**Mean nearest-neighbour distance, Fermi velocity and density of states near the Fermi level of crystals that contain nickel**

The table below lists mean nearest-neighbour distance, Fermi velocity and density of states near the Fermi level for 7 crystals that contain nickel, all calculated with revTPSS in VASP.

| crystal | structure | mean nearest-neighbour distance (Å) | mean Fermi velocity (×10⁵ m/s) | DOS within 0.2 eV of the Fermi level (states/eV per atom) |
|---|---|---|---|---|
| GaNi | CsCl type | 2.4812 | 7.5 | 0.42 |
| AlNiCu2 | P2/m | 2.4769 | 5.5 | 0.44 |
| NiCu3 | I4/mmm | 2.4862 | 5.5 | 0.45 |
| NiAs | NiAs type | 2.4154 | 5.7 | 0.53 |
| TiGaNi2 | Heusler | 2.5149 | 2.8 | 0.82 |
| TiAlNi2 | Heusler | 2.5245 | 2.9 | 0.84 |
| CdNiPt2 | C2/m | 2.6797 | 3.3 | 1.01 |

The mean nearest-neighbour distance of CdNiPt2 is largest in the table at 2.6797 Å, while that of NiAs is smallest at 2.4154 Å. In most cases the crystal with the larger mean nearest-neighbour distance also has the higher density of states near the Fermi level. Compare GaNi with NiAs: mean nearest-neighbour distance is 2.4812 Å and 2.4154 Å, density of states near the Fermi level is 0.42 states/eV per atom and 0.53 states/eV per atom. So GaNi has the larger mean nearest-neighbour distance but the lower density of states near the Fermi level.